We calculated the maximum atomic spin moment and distance to the site's neighbours of 12 point defects in crystals that contain copper with PBEsol, using VASP, and collect the results in the table below.

```
crystal,crystal structure,defect,max. spin moment of an atom (μB),mean distance to neighbours (Å)
SrCu2O2,I4_1/amd,12.5% N,0.23,1.79
CuCrO2,C2/m,"Co-doped, cell of 32 atoms",2.67,1.92
GaInCu2O4,P-3m1,"Hg-doped, cell of 32 atoms",0.09,2.28
Mn3CuAs2,P4mm,25% P,3.11,2.45
Al3CoNiCu,Amm2,"Fe-doped, cell of 24 atoms",0.28,2.47
Co2Cu,P-3m1,4.17% Fe,2.48,2.50
NiCu,P-6m2,20% Fe,2.29,2.51
Cu,hcp,"Co-doped, cell of 36 atoms",1.03,2.51
Co2NiCu,Pmm2,25% Pt,1.68,2.52
Al2CoCu3,R-3m,16.7% Pt,0.58,2.55
MnAl2Cu,P4/mmm,"Ni-doped, cell of 32 atoms",2.12,2.62
Al2Fe3Cu3,R-3m,16.7% Co,2.42,2.64
```

Within this set, the distance to the site's neighbours and the maximum atomic spin moment show no clear relation to each other. The distance to the site's neighbours ranges from 1.79 Å for SrCu2O2 with 12.5% N to 2.64 Å for Al2Fe3Cu3 with 16.7% Co. Separating the 3 crystals that contain oxygen from the rest gives mean values of the distance to the site's neighbours of 2.00 Å and 2.53 Å, respectively. The distance to the site's neighbours of Mn3CuAs2 with 25% P (2.45 Å) is close to that of Fe-doped Al3CoNiCu (2.47 Å), while the maximum atomic spin moment of Mn3CuAs2 with 25% P (3.11 μB) departs clearly from that of Fe-doped Al3CoNiCu (0.28 μB).